Below are the band gap, electron affinity and ionisation energy of 6 films that contain gallium. All values were calculated with LDA using GPAW with local orbitals. Before these calculations, we relaxed all structures with PBEsol.

| crystal | crystal structure | film | band gap (eV) | electron affinity (eV) | ionisation energy (eV) |
|---|---|---|---|---|---|
| Ga2SbAs(110) | – | 8 Å, Sb at the surface | 0.503 | 3.967 | 4.47 |
| Ga5Sb3As2(100) | – | 8 Å, As at the surface | 0.756 | 4.015 | 4.77 |
| Ga5Sb3AsP(100) | – | 8 Å, P at the surface | 0.813 | 4.043 | 4.86 |
| Ga5Sb3AsN(100) | – | 8 Å, N at the surface | 0.773 | 4.064 | 4.84 |
| GaAs(110) | – | 8 Å, As at the surface | 1.018 | 4.103 | 5.12 |
| Ga2AsP(11-20) | R3m | 5.9 Å | 0.243 | 5.088 | 5.33 |

Ga2AsP(11-20) comes out on top for ionisation energy with 5.33 eV, while Ga2SbAs(110) sits at the bottom with 4.47 eV. On the whole, the electron affinity follows the ionisation energy upward, although some crystals may not fit the trend. A case that breaks the pattern is Ga5Sb3AsP(100) next to Ga5Sb3AsN(100). Its ionisation energy is higher, 4.86 eV compared with 4.84 eV, and still its electron affinity is smaller, 4.043 eV compared with 4.064 eV.